For this exercise, the defect formation energy, maximum shift of a host atom and outward shift of the neighbours of 18 point defects in crystals that contain vanadium were calculated with PET-OMat-S, using UPET 0.3.1, and collected in the table below.

| crystal | crystal structure | defect | defect formation energy (eV) | max. shift of a host atom (Å) | mean outward shift of neighbours (Å) |
|---|---|---|---|---|---|
| TaNbVC3 | C2/m | Nb-on-Ta antisite, cell of 24 atoms | 0.27 | 0.020 | 0.02 |
| VMoN2 | P6_3/mmc | V-on-Mo antisite, cell of 32 atoms | -1.16 | 0.029 | -0.03 |
| VMo3N4 | P-3m1 | Mo-on-V antisite, cell of 32 atoms | 1.42 | 0.036 | 0.03 |
| TaNbVN3 | P3m1 | V-on-Ta antisite, cell of 24 atoms | 0.04 | 0.037 | -0.03 |
| VB2 | P6/mmm | B vacancy, cell of 23 atoms | 1.26 | 0.039 | -0.04 |
| Ta2VOs | Heusler | V-on-Ta antisite, cell of 32 atoms | 0.27 | 0.044 | -0.03 |
| VMoB4 | Pmmm | B vacancy (site 2 of 2), cell of 23 atoms | -0.06 | 0.053 | -0.03 |
| Ta2V3Mn | R-3m | Ta vacancy, cell of 23 atoms | 4.78 | 0.056 | 0.01 |
| Zr2VN3 | P-3m1 | Zr-on-V antisite, cell of 24 atoms | -1.31 | 0.061 | 0.06 |
| VCu3S4 | I-42m | Cu vacancy (site 1 of 2), cell of 31 atoms | 0.75 | 0.063 | 0.01 |
| V15Ru | Pm-3m | V vacancy (site 3 of 4), cell of 31 atoms | 2.66 | 0.064 | -0.06 |
| V6HgGe | Pm-3 | Ge-on-Hg antisite, cell of 32 atoms | -2.31 | 0.072 | -0.07 |
| TaV2 | cubic Laves | Ta vacancy, cell of 23 atoms | 5.17 | 0.086 | 0.03 |
| Nb2VCN2 | I4/mmm | C vacancy, cell of 29 atoms | 0.10 | 0.102 | -0.01 |
| HfV2Si | Heusler | Hf-on-V antisite, cell of 32 atoms | 0.71 | 0.110 | 0.10 |
| TiVSi4 | P2/c | Si vacancy (next to 5 Si, 2 Ti and 3 V), cell of 23 atoms | 2.02 | 0.147 | -0.03 |
| Ti3VSi4 | Pmmm | V-on-Si antisite (site 1 of 2), cell of 32 atoms | 0.39 | 0.173 | -0.03 |
| Ti2TaVSi4 | Pmm2 | Ta-on-V antisite, cell of 32 atoms | 0.11 | 0.256 | 0.07 |

Reading down the column, we found the largest outward shift of the neighbours for the Hf-on-V antisite in HfV2Si (0.10 Å) and the smallest outward shift of the neighbours for the Ge-on-Hg antisite in V6HgGe (-0.07 Å). Sorting the crystals by outward shift of the neighbours left their maximum shift of a host atom values in no recognisable order. The defects were neutral, and their energies were for atoms exchanged with the pure elements.